## Results for crystals of space group Pm-3m that contain carbon: minimum optical phonon frequency, transverse speed of sound, lattice parameter a and Poisson's ratio

For 11 crystals of space group Pm-3m that contain carbon, minimum optical phonon frequency, transverse speed of sound, lattice parameter a and Poisson's ratio were calculated with MACE-MPA-0 using MACE. The results are given below.

```json
[
  {"crystal": "MgNi3C", "min. optical phonon at Γ (cm⁻¹)": 119.2, "transverse speed of sound (km/s)": 3.29, "a (Å)": 3.811, "Poisson's ratio": 0.319},
  {"crystal": "HfTa3C4", "min. optical phonon at Γ (cm⁻¹)": 131.8, "transverse speed of sound (km/s)": 4.05, "a (Å)": 4.508, "Poisson's ratio": 0.234},
  {"crystal": "Ti4C3N", "min. optical phonon at Γ (cm⁻¹)": 231.5, "transverse speed of sound (km/s)": 6.48, "a (Å)": 4.311, "Poisson's ratio": 0.208},
  {"crystal": "Hf3TaC4", "min. optical phonon at Γ (cm⁻¹)": 130.3, "transverse speed of sound (km/s)": 4.14, "a (Å)": 4.599, "Poisson's ratio": 0.209},
  {"crystal": "Sc4C3N", "min. optical phonon at Γ (cm⁻¹)": 144.5, "transverse speed of sound (km/s)": 4.51, "a (Å)": 4.653, "Poisson's ratio": 0.286},
  {"crystal": "Ti3TaC4", "min. optical phonon at Γ (cm⁻¹)": 183.1, "transverse speed of sound (km/s)": 5.45, "a (Å)": 4.369, "Poisson's ratio": 0.205},
  {"crystal": "Ti3InC", "min. optical phonon at Γ (cm⁻¹)": 104.6, "transverse speed of sound (km/s)": 3.59, "a (Å)": 4.228, "Poisson's ratio": 0.241},
  {"crystal": "Ta3WC4", "min. optical phonon at Γ (cm⁻¹)": 41.9, "transverse speed of sound (km/s)": 3.62, "a (Å)": 4.445, "Poisson's ratio": 0.291},
  {"crystal": "Hf3TiC4", "min. optical phonon at Γ (cm⁻¹)": 145.4, "transverse speed of sound (km/s)": 4.28, "a (Å)": 4.595, "Poisson's ratio": 0.204},
  {"crystal": "TaNb3C4", "min. optical phonon at Γ (cm⁻¹)": 129.3, "transverse speed of sound (km/s)": 4.51, "a (Å)": 4.496, "Poisson's ratio": 0.271},
  {"crystal": "Hf3MoC4", "min. optical phonon at Γ (cm⁻¹)": 137.1, "transverse speed of sound (km/s)": 4.20, "a (Å)": 4.574, "Poisson's ratio": 0.227}
]
```

Crystals with a higher minimum optical phonon frequency tend to have a higher transverse speed of sound as well. The tendency does not hold for Hf3MoC4 compared with TaNb3C4. With minimum optical phonon frequency values of 137.1 cm⁻¹ and 129.3 cm⁻¹, their transverse speeds of sound are 4.20 km/s and 4.51 km/s, so the transverse speed of sound of Hf3MoC4 is lower. A second exception is MgNi3C against Ta3WC4: the minimum optical phonon frequency of MgNi3C is higher (119.2 cm⁻¹ against 41.9 cm⁻¹), yet its transverse speed of sound is lower (3.29 km/s against 3.62 km/s). The minimum optical phonon frequency ranges from 41.9 cm⁻¹ for Ta3WC4 to 231.5 cm⁻¹ for Ti4C3N.